Formation energy, density and volume per atom of crystals of space group P6_3/mcm

The values in this table are calculated formation energy, density and volume per atom for 10 crystals of space group P6_3/mcm, obtained with PBEsol as implemented in VASP. Mean atomic masses come from the formulas, not from the calculations.

```json
[
  {"crystal": "Ti3Nb2Al3", "mean atomic mass (u)": 51.3, "formation energy (eV/atom)": -0.2170, "density (g/cm³)": 5.027, "volume per atom (Å³)": 16.944},
  {"crystal": "Cs2CO3", "mean atomic mass (u)": 54.3, "formation energy (eV/atom)": -1.7307, "density (g/cm³)": 4.529, "volume per atom (Å³)": 19.911},
  {"crystal": "Sr6GaAs5", "mean atomic mass (u)": 80.8, "formation energy (eV/atom)": -1.0301, "density (g/cm³)": 4.049, "volume per atom (Å³)": 33.154},
  {"crystal": "Hf3V2Al3", "mean atomic mass (u)": 89.8, "formation energy (eV/atom)": -0.2776, "density (g/cm³)": 8.759, "volume per atom (Å³)": 17.021},
  {"crystal": "Hf3Nb2Al3", "mean atomic mass (u)": 100.3, "formation energy (eV/atom)": -0.3339, "density (g/cm³)": 9.062, "volume per atom (Å³)": 18.375},
  {"crystal": "Y5Sb3", "mean atomic mass (u)": 101.2, "formation energy (eV/atom)": -1.0247, "density (g/cm³)": 6.321, "volume per atom (Å³)": 26.592},
  {"crystal": "Zr5AuSn3", "mean atomic mass (u)": 112.1, "formation energy (eV/atom)": -0.6701, "density (g/cm³)": 8.782, "volume per atom (Å³)": 21.203},
  {"crystal": "La5As3", "mean atomic mass (u)": 114.9, "formation energy (eV/atom)": -1.1367, "density (g/cm³)": 6.917, "volume per atom (Å³)": 27.586},
  {"crystal": "Hf3Ta2Al3", "mean atomic mass (u)": 122.3, "formation energy (eV/atom)": -0.3098, "density (g/cm³)": 11.027, "volume per atom (Å³)": 18.416},
  {"crystal": "Zr5ZnPb3", "mean atomic mass (u)": 127.0, "formation energy (eV/atom)": -0.4113, "density (g/cm³)": 9.845, "volume per atom (Å³)": 21.424}
]
```

A higher density is, as a rule, accompanied by a higher mean atomic mass. Hf3Nb2Al3 and La5As3 go against this tendency. The density of Hf3Nb2Al3 is higher (9.062 g/cm³ against 6.917 g/cm³), yet its mean atomic mass is lower: 100.3 u against 114.9 u. La5As3 has the heavier atoms yet is the less dense of the two. Its atoms take up more room, with a volume per atom of 27.586 Å³ against 18.375 Å³ for Hf3Nb2Al3. Since density is mean atomic mass divided by volume per atom, this larger volume accounts for the lower density.